Results for crystals of four elements: maximum zone-centre phonon frequency without LO shift and minimum optical phonon frequency

In this round I calculated maximum zone-centre phonon frequency without LO shift and minimum optical phonon frequency for 9 crystals of four elements using UPET 0.3.1 with PET-OMat-S, and I list the values here. The mean atomic mass column is taken from the formulas and not from any of the runs.

```
crystal	max. phonon at Γ, no LO shift (cm⁻¹)	mean atomic mass (u)	min. optical phonon at Γ (cm⁻¹)
ZrTiVN3 (P3m1)	562.01	39	139.50
Ti2TaCoSi4 (Pmmm)	428.47	56	-173.93
HfVCu2O4 (P4/mmm)	409.01	53	-83.92
AlGa5As3P3 (Pmm2)	385.87	58	56.26
PdPt3Si2Ge2 (Pm)	370.07	112	35.13
ZrHfNiP (P2_1/m)	348.05	90	102.77
Co4NiCu2Ir (P2/m)	290.19	77	79.87
GaIn2SbAs2 (Cm)	229.16	95	46.25
LaZrCoAu (Amm2)	172.70	122	34.87
```

Broadly, a crystal with a higher mean atomic mass has a lower maximum zone-centre phonon frequency without LO shift in these results. The trend fails for PdPt3Si2Ge2 and Co4NiCu2Ir. PdPt3Si2Ge2 leads in mean atomic mass, 112 u to 77 u, and yet its maximum zone-centre phonon frequency without LO shift of 370.07 cm⁻¹ is higher than the 290.19 cm⁻¹ of Co4NiCu2Ir. Among these results, LaZrCoAu has the lowest maximum zone-centre phonon frequency without LO shift (172.70 cm⁻¹) and ZrTiVN3 the highest maximum zone-centre phonon frequency without LO shift (562.01 cm⁻¹).

Negative numbers in this phonon table stand for imaginary frequencies. Each one tells me that the structure, as given, is not stable.